## Computed ionisation energy and electron affinity for films that contain zinc

The table lists the ionisation energy and electron affinity of 17 films that contain zinc, all calculated with PBE+D3(BJ) in CP2K. The crystal structures had been relaxed with PBE before these calculations.

| crystal | crystal structure | film | ionisation energy (eV) | electron affinity (eV) |
|---|---|---|---|---|
| ZnSnO3(0001) | R-3 | 19.1 Å | 7.03 | 5.516 |
| ZnCd2S3(11-20) | P3m1 | 8.1 Å | 6.04 | 4.185 |
| ZnCdSe2(11-20) | P3m1 | 8.4 Å | 5.87 | 4.142 |
| ZnCdO2(11-20) | R3m | 6.9 Å | 5.80 | 4.869 |
| Zn2CdSe3(11-20) | P3m1 | 8.3 Å | 5.77 | 4.139 |
| ZnHgSe2(11-20) | P3m1 | 8.5 Å | 5.66 | 4.465 |
| ZnCdTeSe(11-20) | P3m1 | 4.3 Å | 5.61 | 3.134 |
| ZnGeN2(100) | Pna2_1 | 8.3 Å | 5.55 | 4.444 |
| Zn5TeSe2S2(100) | I-4m2 | 6.1 Å | 5.22 | 3.749 |
| HgZnTe2(11-20) | R3m | 9.1 Å | 5.09 | 4.058 |
| ZnSnN2(100) | Pca2_1 | 14.8 Å | 5.08 | 5.056 |
| Li5Zn7Cu2P7(110) | – | 14 Å, Cu at the surface | 4.83 | 4.270 |
| Mg3ZnO4(010) | C2/m | 6.0 Å | 4.79 | 3.417 |
| Mg2ZnO3(001) | Immm | 18.1 Å | 4.40 | 2.908 |
| LiZnP(110) | – | 14 Å, Li at the surface | 4.21 | 3.022 |
| Li5Zn7In2P7(110) | – | 14 Å, In at the surface | 3.89 | 3.045 |
| Ba3Zn2As4(010) | C2/m | 4.5 Å | 2.67 | 2.284 |

- At 5.516 eV, the electron affinity of ZnSnO3(0001) is the largest in the set. That of Ba3Zn2As4(010), 2.284 eV, is the smallest.
- In general, a larger electron affinity goes with a higher ionisation energy in this table.
- An exception is ZnSnN2(100) against ZnCdSe2(11-20): ZnSnN2(100) has the larger electron affinity of the two (5.056 eV against 4.142 eV), yet its ionisation energy of 5.08 eV is lower than that of ZnCdSe2(11-20) (5.87 eV).
- Also at odds with the tendency are Li5Zn7Cu2P7(110) and ZnCdTeSe(11-20). With 4.270 eV against 3.134 eV, Li5Zn7Cu2P7(110) has the larger electron affinity, while its ionisation energy is lower (4.83 eV compared with 5.61 eV for ZnCdTeSe(11-20)).